## Films that contain silicon and their ionisation energy and band gap

The table below holds 11 films that contain silicon. Its columns give the ionisation energy and band gap. The values come from calculations with r2SCAN in GPAW 26.7.0.

```
crystal         crystal structure              film  ionisation energy (eV)  band gap (eV)
SiGeO4(110)                C222_1            10.0 Å                   8.374            4.5
Cs2SiF6(110)                Fm-3m            12.5 Å                   8.158            7.5
ZrSiO4(110)              I4_1/amd             9.4 Å                   8.130            4.7
AlSiP3(001)                  Pnma             6.1 Å                   5.330            1.4
SiC(10-10)               wurtzite   5.3 Å, H-capped                   5.249            3.9
SiGe5(100)                  I-4m2   6.0 Å, H-capped                   4.737            1.7
SiSn(0001)                  P-6m2   7.0 Å, H-capped                   4.630            0.8
SiGe3(010)                   Imm2  19.6 Å, H-capped                   4.327            0.6
MgSiN2(11-20)                R-3m             7.1 Å                   4.256            1.8
SrGaSiH(11-20)               P3m1             6.3 Å                   4.013            0.2
Mg2Si(111)           antifluorite            14.6 Å                   3.340            0.7
```

The band gap is largest for Cs2SiF6(110) (7.5 eV). It is smallest for SrGaSiH(11-20) (0.2 eV). A higher ionisation energy usually means a larger band gap in this table. The link is a tendency, not an exact one. An exception appears with AlSiP3(001) and MgSiN2(11-20). Of the two, AlSiP3(001) has the higher ionisation energy: 5.330 eV versus 4.256 eV. Its band gap, however, is smaller: 1.4 eV versus 1.8 eV.